The table lists 9 crystals of space group Pmm2 that contain oxygen with their lattice parameter a and shear modulus. All values were calculated with PBEsol in GPAW 26.7.0.

```
crystal    a (Å)  shear modulus (GPa)
NaYSO       3.80                 6.83
RbYTeO      3.87                 9.23
ZrHfTeO3    3.24                28.39
CaTi2PbO6   3.76                36.11
YAgSO       4.05                37.03
BaZr2SnO6   4.15                64.34
BaZr2PbO6   4.15                71.73
SrTi2PbO6   3.90                74.65
BaHf2PbO6   4.16                82.53
```

On the whole, a crystal with a higher shear modulus also has a larger lattice parameter a. This is a tendency, not a law. ZrHfTeO3 and NaYSO break the pattern. With 28.39 GPa against 6.83 GPa, ZrHfTeO3 has the higher shear modulus. Its lattice parameter a of 3.24 Å is smaller than the 3.80 Å of NaYSO.

A calculation cannot show that a crystal can be made. Some of those listed exist only on paper.